We calculate the elastic constant C12, transverse speed of sound and maximum atomic spin moment of 10 crystals of two elements with PBEsol in VASP, and the table below gives the results.

| crystal | structure | C12 (GPa) | transverse speed of sound (km/s) | max. spin moment of an atom (μB) |
|---|---|---|---|---|
| Mn3Pd | Cu3Au type | 198 | 4.12 | 0.5 |
| Co3W | Cu3Au type | 224 | 3.54 | 0.2 |
| NiRh2 | P-3m1 | 180 | 3.49 | 0.4 |
| CoRh | WC type | 167 | 3.40 | 1.9 |
| ZrFe2 | cubic Laves | 138 | 2.94 | 1.7 |
| ScCo2 | cubic Laves | 61 | 2.92 | 0.7 |
| Co2Ag | I4/mmm | 92 | 2.64 | 1.6 |
| NdS | rock salt | 11 | 2.56 | 3.2 |
| MnCu3 | Cu3Au type | 130 | 2.53 | 3.6 |
| EuTe | rock salt | 4 | 1.93 | 6.6 |

As a tendency, the table pairs a higher transverse speed of sound with a higher elastic constant C12. The tendency does not hold for ScCo2 and MnCu3. Although ScCo2 has the higher transverse speed of sound of the two, 2.92 km/s against 2.53 km/s, its elastic constant C12 of 61 GPa is lower than the 130 GPa of MnCu3.